## Calculated lattice parameter a and effective electron mass, crystals of space group P4mm

We calculate lattice parameter a and effective electron mass for 10 crystals of space group P4mm with r2SCAN+D3(BJ), running VASP, and list the results below.

| crystal | a (Å) | electron mass (mₑ) |
|---|---|---|
| ZnSnO2 | 3.8792 | 0.52 |
| MgSn3O4 | 3.8228 | 0.46 |
| MgZrO3 | 3.9264 | 0.45 |
| MgHfO3 | 3.9530 | 0.42 |
| ZnCdSn2O4 | 3.9074 | 0.39 |
| ZnSn5O6 | 3.8189 | 0.38 |
| MgSn5O6 | 3.8200 | 0.37 |
| MgZnSn2O4 | 3.8416 | 0.37 |
| MgGeO3 | 3.4659 | 0.27 |
| MgSnO3 | 3.7185 | 0.25 |

The table shows the effective electron mass mostly following the lattice parameter a: larger lattice parameter a, larger effective electron mass. MgHfO3 and ZnSnO2 do not fit the tendency. With the larger lattice parameter a (3.9530 Å against 3.8792 Å), MgHfO3 still has the smaller effective electron mass (0.42 mₑ against 0.52 mₑ). The lattice parameter a spans from 3.4659 Å for MgGeO3 to 3.9530 Å for MgHfO3.